### Crystals that contain titanium: volume per atom and density

The table below lists the volume per atom and density of 12 crystals that contain titanium, calculated with PET-OMAD-S in UPET 0.3.1.

| crystal | structure | volume per atom (Å³) | density (g/cm³) |
|---|---|---|---|
| TiTa5N3 | Cm | 12.91 | 14.218 |
| Ti2W2CN | Imm2 | 12.18 | 11.123 |
| TiTa | R-3m | 17.36 | 10.943 |
| HfTiCN | R-3m | 10.75 | 9.750 |
| TiNbMo2 | Heusler | 15.80 | 8.740 |
| HfTiB4 | Pmmm | 9.11 | 8.187 |
| Ti3Nb | Imm2 | 16.87 | 5.819 |
| ZrTi3Si2Ge2 | Pmm2 | 15.80 | 5.732 |
| NaLaTi2O6 | P4/mmm | 11.63 | 5.049 |
| TiSnO4 | I-4m2 | 12.66 | 5.039 |
| HfTiO4 | Pmc2_1 | 18.27 | 4.398 |
| Ti3N2O3 | Cm | 11.23 | 4.057 |

Of all entries, HfTiO4 has the largest volume per atom (18.27 Å³), while HfTiB4 has the smallest (9.11 Å³). No clear tendency links the density to the volume per atom in this table. A density in g/cm³ is 1.6605 times the mean atomic mass in u divided by the volume per atom in Å³. Splitting the table helps here: 4 crystals contain nitrogen, with a mean volume per atom of 11.77 Å³, while the other crystals average 14.69 Å³. The density barely separates Ti2W2CN and TiTa, at 11.123 g/cm³ and 10.943 g/cm³. The volume per atom does: 12.18 Å³ against 17.36 Å³. Not every crystal here is known to be makeable. Calculations of this kind cannot show that, and some of these crystals exist only on paper.